Minimum direct gaps of crystals that contain sodium

For 10 crystals that contain sodium, we worked out the minimum direct gaps. The method was r2SCAN+rVV10, and the program was VASP. The table shows the values. The relaxation of the structures was done beforehand, with PBEsol. The column with the mean atomic mass needs no calculation. The formula is enough to find it.

| crystal | minimum direct gap (eV) | mean atomic mass (u) |
|---|---|---|
| NaTlO2 (R-3m) | 1.102 | 64.84 |
| Na3In2F5 (I4/mmm) | 2.152 | 39.36 |
| NaInS2 (R-3m) | 2.539 | 50.48 |
| NaLaTi2O6 (P4/mmm) | 2.589 | 35.36 |
| NaLaTiO4 (I4mm) | 2.676 | 39.11 |
| NaTlI2 (P4/mmm) | 2.747 | 120.29 |
| NaLiTa2O6 (Pmm2) | 2.801 | 48.78 |
| NaO (P-62m) | 2.898 | 19.49 |
| NaNO3 (R-3c) | 3.828 | 17.00 |
| NaLiO (P4/nmm) | 4.116 | 15.31 |

Of all the crystals, NaLiO has the largest minimum direct gap (4.116 eV). NaTlO2 has the smallest minimum direct gap (1.102 eV). Crystals with a larger minimum direct gap mostly have a lower mean atomic mass. This is a trend, not a strict rule. An exception is NaTlI2. Its minimum direct gap is larger than that of Na3In2F5, at 2.747 eV against 2.152 eV. Its mean atomic mass is higher, though, at 120.29 u against 39.36 u. The same happens with NaLiTa2O6 and NaLaTi2O6. NaLiTa2O6 has a larger minimum direct gap than NaLaTi2O6, 2.801 eV compared with 2.589 eV. Its mean atomic mass is higher, though: 48.78 u compared with 35.36 u. NaTlI2 and NaLiTa2O6 have almost the same minimum direct gap, 2.747 eV and 2.801 eV. But their mean atomic mass is clearly different: 120.29 u for NaTlI2 and 48.78 u for NaLiTa2O6. Calculations of this kind do not tell us if each crystal can be made. Some of these crystals are only known on paper.